The table summarizes MACE-MPA-0 results from MACE for the maximum zone-centre phonon frequency without LO shift and volume per atom of 10 crystals that contain lanthanum. Unlike the other columns, the mean atomic mass comes from the formula alone rather than from the calculations.

| crystal | mean atomic mass (u) | max. phonon at Γ, no LO shift (cm⁻¹) | volume per atom (Å³) |
|---|---|---|---|
| La2MgSnO6 (P4/mmm) | 51.7 | 775.31 | 13.030 |
| La2ScRuO6 (I4/m) | 52.0 | 651.70 | 12.976 |
| La2YScO6 (Amm2) | 50.8 | 594.05 | 15.349 |
| KLaRu2S6 (P4/mmm) | 57.3 | 498.72 | 20.695 |
| LaCoP3 (C2/m) | 58.2 | 460.31 | 21.106 |
| La2NiS4 (I4/mmm) | 66.4 | 267.69 | 22.687 |
| LaAg3Si2 (P6/mmm) | 86.4 | 234.77 | 20.070 |
| LaGa2 (P6/mmm) | 92.8 | 222.99 | 24.179 |
| La2CoNiTe6 (R-3) | 116.1 | 161.91 | 26.462 |
| LaSm (R-3m) | 144.6 | 68.40 | 35.448 |

In this set the maximum zone-centre phonon frequency without LO shift and the mean atomic mass pull in opposite directions: where the maximum zone-centre phonon frequency without LO shift is higher, the mean atomic mass is mostly lower. Still, there are departures from the trend, such as La2MgSnO6 and La2YScO6. Here La2MgSnO6 has the higher maximum zone-centre phonon frequency without LO shift, at 775.31 cm⁻¹ against 594.05 cm⁻¹, while its mean atomic mass is higher, at 51.7 u against 50.8 u. At one end of the range sits La2MgSnO6, with a maximum zone-centre phonon frequency without LO shift of 775.31 cm⁻¹. At the other end is LaSm, with 68.40 cm⁻¹. The mean maximum zone-centre phonon frequency without LO shift is 673.69 cm⁻¹ among the 3 crystals that contain oxygen and 273.54 cm⁻¹ among the rest. Not all of these crystals need be possible to make, and calculations of this kind cannot settle the question. Some exist only on paper.